**A table of volume per atom and density of states near the Fermi level for crystals that contain titanium**

In this section we turn to 8 crystals that contain titanium, whose volume per atom and density of states near the Fermi level were calculated with r2SCAN using VASP and are set out in the table below. Unlike the other columns, the mean atomic mass requires no calculation of this kind, since it is fixed by the formula alone.

```
crystal,volume per atom (Å³),DOS within 0.2 eV of the Fermi level (states/eV per atom),mean atomic mass (u)
Ti2NbAl6 (C222),16.67,1.0,38.9
TiTaW2 (Cmm2),16.60,1.1,149.1
Ti3Al (Cu3Au type),16.51,1.0,42.6
TiAl4W (Amm2),15.26,0.6,56.6
Ti4Si3Ge (Fmmm),14.85,0.6,43.5
TiWSi2Ge2 (P4mm),14.55,0.3,72.2
Sr2TiMoO6 (Fm-3m),12.28,0.3,41.5
Ti3CN2 (Immm),9.73,0.4,30.6
```

The largest volume per atom in the table belongs to Ti2NbAl6 and the smallest to Ti3CN2, the two values being 16.67 Å³ and 9.73 Å³. A tendency can be seen between the two properties, in that a higher density of states near the Fermi level usually comes with a larger volume per atom. The tendency does not hold everywhere. Compared with TiWSi2Ge2, Ti3CN2 has the higher density of states near the Fermi level (0.4 states/eV per atom against 0.3 states/eV per atom) but a volume per atom that is smaller, 9.73 Å³ against 14.55 Å³. Among the 3 crystals that contain aluminium, the volume per atom is 16.15 Å³ on average, while the remaining crystals give a mean of 13.60 Å³.